For 8 crystals that contain calcium, the Young's modulus, volume per atom and bulk modulus were calculated with rigid-ion Morse. The calculations were performed with LAMMPS, and the results are collected in the table.

```
crystal        structure  Young's modulus (GPa)  volume per atom (Å³)  bulk modulus (GPa)
CaMgTi2O6           Imm2                  246.3                10.837                 186
SrCaSn2O6          Fm-3m                  234.3                13.208                 157
CaZn3O4             R-3m                  222.4                10.111                 163
Ba3CaTi4O12        Im-3m                  220.9                12.473                 165
CaMgFe4O8            R3m                  161.2                10.958                 174
Ca2ZnCoSi4O12         C2                  146.1                11.203                 104
Ba2Sr2CaO5            Cm                   95.6                17.794                  71
CaMnSnO4            Imma                   85.9                13.863                 116
```

With 17.794 Å³, Ba2Sr2CaO5 has the largest volume per atom of all crystals in the table, whereas the volume per atom of CaZn3O4 is smallest, at 10.111 Å³. Where the volume per atom is larger, the bulk modulus is mostly lower. This trend is not followed by SrCaSn2O6 and Ca2ZnCoSi4O12. For SrCaSn2O6, the volume per atom is 13.208 Å³ and the bulk modulus is 157 GPa, while for Ca2ZnCoSi4O12 they are 11.203 Å³ and 104 GPa. Thus the volume per atom of SrCaSn2O6 is larger, but its bulk modulus is higher.